We calculated the work function, band gap, surface energy and mean nearest-neighbour distance for 11 films that contain antimony with PBEsol in the unnamed code, and the results are listed below.

| crystal | crystal structure | film | work function (eV) | band gap (eV) | surface energy (J/m²) | mean nearest-neighbour distance (Å) |
|---|---|---|---|---|---|---|
| GaSbP2(100) | Ima2 | 9.6 Å | 4.931 | 0.00 | 0.738 | 2.3949 |
| Ga2SbAs(11-20) | R3m | 6.2 Å | 4.782 | 0.00 | 0.601 | 2.4969 |
| BeSnSb2(110) | I-42d | 19.2 Å | 4.495 | 0.00 | 0.722 | 2.5226 |
| Ti2GaPt2Sb(110) | I-42d | 10.7 Å | 4.259 | 0.00 | 1.845 | 2.5382 |
| InNiPdSb(100) | Pmn2_1 | 7.3 Å | 4.512 | 0.00 | 1.180 | 2.5419 |
| ZnSnSbAs(11-20) | R3m | 6.4 Å | 4.888 | 0.00 | 0.556 | 2.5469 |
| RhSb2(001) | P2_1/c | 12.0 Å | 4.550 | 0.00 | 1.005 | 2.5674 |
| Hf2AlPt2Sb(110) | I-42d | 6.6 Å | 4.216 | 0.00 | 1.939 | 2.5957 |
| ScPdSb(110) | half-Heusler | 11.1 Å | 3.932 | 0.00 | 1.400 | 2.6605 |
| Sr2Ca2BiSbO(100) | I4mm | 7.1 Å | 3.313 | 0.00 | 0.960 | 2.7193 |
| InAu3Sb2(100) | I4/mmm | 5.9 Å | 4.579 | 0.00 | 0.712 | 2.7525 |

Of all the crystals in the table, Hf2AlPt2Sb(110) has the highest surface energy, 1.939 J/m², and ZnSnSbAs(11-20) has the lowest, 0.556 J/m². The work function and the surface energy tend to move in opposite directions: where the work function is larger, the surface energy is mostly lower. Ti2GaPt2Sb(110) and Sr2Ca2BiSbO(100) go against this. With 4.259 eV, Ti2GaPt2Sb(110) has the larger work function (for Sr2Ca2BiSbO(100) it is 3.313 eV), but the surface energy of Ti2GaPt2Sb(110), 1.845 J/m², is higher than that of Sr2Ca2BiSbO(100), 0.960 J/m².